**Density and formation energy of crystals of two elements**

We calculated density and formation energy for 11 crystals of two elements. The method was HSE06, and the program was VASP 6.6.1.

\begin{tabular}{lrrr}
\hline
crystal & structure & density (g/cm³) & formation energy (eV/atom) \\
\hline
Ni2Si & antifluorite & 6.692 & -0.3853 \\
HfO2 & Pca2\_1 & 10.651 & -3.7332 \\
Al2Ru & antifluorite & 5.272 & -0.4212 \\
SnO2 & fluorite & 7.755 & -1.4307 \\
PbSe & rock salt & 8.088 & -0.6134 \\
MgS & zinc blende & 2.067 & -1.5460 \\
PbTe & NiAs type & 7.909 & -0.4316 \\
ZnS & zinc blende & 4.065 & -0.9428 \\
SnO2 & rutile & 6.920 & -1.7325 \\
CuAu & CsCl type & 14.651 & -0.0747 \\
SiO2 & rutile & 4.293 & -2.8026 \\
\hline
\end{tabular}

For the density, MgS marks the low end of the table and CuAu the high end. No clear pattern links the formation energy to the density in this set.